Here we compare 9 crystals that contain aluminium by their elastic constant C12, transverse speed of sound, formation energy and longitudinal speed of sound. Every value comes from a PET-OMat-S calculation in UPET 0.3.1.

\begin{tabular}{lrrrrr}
\hline
crystal & structure & C12 (GPa) & transverse speed of sound (km/s) & formation energy (eV/atom) & longitudinal speed of sound (km/s) \\
\hline
TiAlAg2 & P4/mmm & 78.2 & 2.059 & -0.0364 & 4.473 \\
Al9CdCoMo & P-6m2 & 75.1 & 2.086 & -0.0807 & 4.585 \\
Al4Pt3Ir & R3 & 140.8 & 2.444 & -0.9877 & 4.808 \\
Y4AlInN6 & P3m1 & 96.9 & 2.766 & -1.2019 & 5.904 \\
TiTaAl3Co3 & P-4m2 & 128.5 & 2.811 & -0.2691 & 5.538 \\
Al2Co2Cu & R3m & 100.8 & 3.028 & 0.0084 & 5.761 \\
AlFeNi2 & P4/mmm & 92.5 & 3.234 & -0.3122 & 6.080 \\
AlFe & CsCl type & 142.5 & 3.672 & -0.3264 & 6.834 \\
V2AlC & R3m & 70.8 & 5.053 & -0.5362 & 8.286 \\
\hline
\end{tabular}

Where the longitudinal speed of sound is higher, the transverse speed of sound tends to be higher too. Compare Y4AlInN6 with TiTaAl3Co3. The longitudinal speed of sound is higher for Y4AlInN6, 5.904 km/s against 5.538 km/s, and still the transverse speed of sound of Y4AlInN6 is lower: 2.766 km/s against 2.811 km/s. The highest transverse speed of sound belongs to V2AlC (5.053 km/s) and the lowest to TiAlAg2 (2.059 km/s).